**Calculated minimum direct gap and volume per atom of crystals that contain carbon**

The following data cover 12 crystals that contain carbon. For each crystal they give the minimum direct gap and volume per atom, calculated with LDA in CP2K.

| crystal | minimum direct gap (eV) | volume per atom (Å³) |
|---|---|---|
| Si13C (R3) | 1.3 | 17.80 |
| SiC (P6_3/mmc) | 1.7 | 15.97 |
| SnCN2 (R-3m) | 1.2 | 15.35 |
| YInCO (P6_3mc) | 1.3 | 14.99 |
| GeCO4 (F-43m) | 4.0 | 14.51 |
| SiCO4 (F-43m) | 6.7 | 13.13 |
| KCdHCO3 (P-6m2) | 1.3 | 12.67 |
| TiC (zinc blende) | 0.3 | 12.49 |
| GeC (Iba2) | 0.9 | 11.06 |
| Ti2Si3C5 (P3m1) | 1.1 | 11.02 |
| SiC3 (P-4m2) | 1.9 | 7.75 |
| GeC5 (P3m1) | 2.9 | 7.40 |

Within this table, the volume per atom and the minimum direct gap show no evident correlation.

Calculated with LDA, volumes are usually a little too small. Densities come out slightly too high in consequence.